Below are the surface energy, work function and mean nearest-neighbour distance of 9 films with (010) faces, all calculated in the unnamed code at the PBE level.

| crystal | crystal structure | film | surface energy (J/m²) | work function (eV) | mean nearest-neighbour distance (Å) |
|---|---|---|---|---|---|
| SiGe2Pb(010) | Pmn2_1 | 8.5 Å | 0.514 | 3.89 | 2.483 |
| PdPtSiGe(010) | P2_1/m | 7.2 Å | 1.210 | 4.62 | 2.416 |
| TiSi2(010) | Immm | 5.1 Å | 1.830 | 4.27 | 2.600 |
| Ta6CN5(010) | Amm2 | 9.1 Å | 3.183 | 4.61 | 2.038 |
| Sn3PbO8(010) | Cmmm | 3.5 Å | 1.154 | 6.30 | 2.054 |
| Mg3ZnIn2(010) | P-62m | 9.9 Å | 0.545 | 3.63 | 2.980 |
| Ni3RuN(010) | C2/m | 11.8 Å | 2.244 | 4.88 | 1.876 |
| In3Ag2Au3Pd4(010) | Imm2 | 12.6 Å | 0.937 | 4.39 | 2.837 |
| TiPtSi(010) | Pnma | 9.5 Å | 2.243 | 4.65 | 2.470 |

Broadly, mean nearest-neighbour distance and work function run opposite, so a larger mean nearest-neighbour distance usually means a smaller work function. The trend fails for In3Ag2Au3Pd4(010) against SiGe2Pb(010). With the larger mean nearest-neighbour distance (2.837 Å against 2.483 Å), In3Ag2Au3Pd4(010) has the larger work function (4.39 eV against 3.89 eV). The largest work function belongs to Sn3PbO8(010) (6.30 eV), the smallest to Mg3ZnIn2(010) (3.63 eV).